### Lattice parameter a, Debye temperature and shear modulus of crystals with the fcc structure

Below are 8 crystals with the fcc structure. Their lattice parameter a, Debye temperature and shear modulus were calculated with r2SCAN. The program was GPAW 26.7.0.

\begin{tabular}{lrrr}
\hline
crystal & a (Å) & elastic Debye temperature (K) & shear modulus (GPa) \\
\hline
Mn & 3.4777 & 606.62 & 139 \\
Cu & 3.5889 & 367.11 & 56 \\
Rh & 3.8218 & 492.38 & 157 \\
Ru & 3.7916 & 557.54 & 200 \\
Ni & 3.4814 & 521.80 & 110 \\
Ir & 3.8467 & 440.52 & 233 \\
Hf & 4.4865 & 225.89 & 48 \\
Zr & 4.5319 & 264.82 & 33 \\
\hline
\end{tabular}

The lattice parameter a ranges from 3.4777 Å for Mn to 4.5319 Å for Zr. Compare the Debye temperature with the lattice parameter a. Where the Debye temperature is higher, the lattice parameter a tends to be smaller. Not every pair follows the trend. For Rh, the Debye temperature is 492.38 K and the lattice parameter a is 3.8218 Å. For Cu, they are 367.11 K and 3.5889 Å. So Rh has the higher Debye temperature but the larger lattice parameter a.